## Table: change in volume per atom and distance to the site's neighbours for point defects in crystals that contain platinum

All values below come from MACE-MPA-0 calculations in MACE and give the change in volume per atom and distance to the site's neighbours of 9 point defects in crystals that contain platinum.

| crystal | crystal structure | defect | change in volume (%) | mean distance to neighbours (Å) |
|---|---|---|---|---|
| Nb3Pt | Pm-3n | 12.5% Fe | -0.4 | 2.870 |
| PtWMo2 | Amm2 | Nb-doped, cell of 32 atoms | 0.5 | 2.854 |
| NiPtSi | Imm2 | Co-doped, +3% biaxial strain in the (110) plane, cell of 24 atoms | -0.1 | 2.630 |
| Pt2Si3Sn2C3 | P3m1 | B-doped, cell of 40 atoms | 0.6 | 1.954 |
| GaPt | P2_13 | Cd-doped, cell of 32 atoms | 1.3 | 2.788 |
| ZnCoPt2O4 | P2/m | N-doped, cell of 32 atoms | 0.0 | 1.992 |
| Pt2SiGe | P2_1/m | 12.5% Zn | 0.8 | 2.733 |
| PdPt3Si4 | Pm | Ag-doped, cell of 32 atoms | 0.8 | 2.708 |
| AlCo3Pt2 | P2/m | 12.5% Zn | -1.0 | 2.610 |

Sorted by distance to the site's neighbours, the crystals show no clear pattern in change in volume per atom. The change in volume per atom is largest for Cd-doped GaPt, at 1.3 %, and smallest for AlCo3Pt2 with 12.5% Zn, at -1.0 %.